# Worked example: work function and density of states near the Fermi level of films with (100) faces

Below you will find 11 films with (100) faces, together with their work function and density of states near the Fermi level. These numbers were calculated using SIESTA 5.4.2 and PBEsol. These calculations start from crystal structures that had been relaxed with another method, namely PBE.

| crystal | crystal structure | film | work function (eV) | DOS within 0.2 eV of the Fermi level (states/eV per atom) |
|---|---|---|---|---|
| Hf2Ag(100) | I4/mmm | 6.4 Å | 3.2 | 1.269 |
| Hf4CdPd(100) | C2/m | 17.8 Å | 3.4 | 1.063 |
| NbMo5(100) | P2/m | 11.0 Å | 3.5 | 0.864 |
| TaVN2(100) | Imm2 | 8.6 Å | 4.0 | 0.649 |
| TiVO4(100) | I-4m2 | 3.8 Å | 4.7 | 0.586 |
| Co2NiSi6(100) | Immm | 3.8 Å | 4.6 | 0.529 |
| Mg4ZnPd(100) | C2/m | 5.0 Å | 2.8 | 0.508 |
| TiNbO4(100) | Cmmm | 6.7 Å | 4.7 | 0.481 |
| W2MoSi6(100) | C2/m | 11.8 Å | 4.5 | 0.464 |
| VO2(100) | P4_2/mnm | 11.5 Å | 5.7 | 0.454 |
| PdSi(100) | Pnma | 8.4 Å | 4.8 | 0.358 |

Of the crystals in the table, VO2(100) has the largest work function, at 5.7 eV, and Mg4ZnPd(100) has the smallest, at 2.8 eV. There is a tendency here: the higher the density of states near the Fermi level, the smaller the work function. It does not hold for every pair. Not every pair follows this. The work function of NbMo5(100) (3.5 eV) is larger than that of Mg4ZnPd(100) (2.8 eV), even though NbMo5(100) has a higher density of states near the Fermi level, 0.864 states/eV per atom against 0.508 states/eV per atom. If we pick out the 3 crystals that contain oxygen, their average work function is 5.0 eV. For the others, it is 3.9 eV.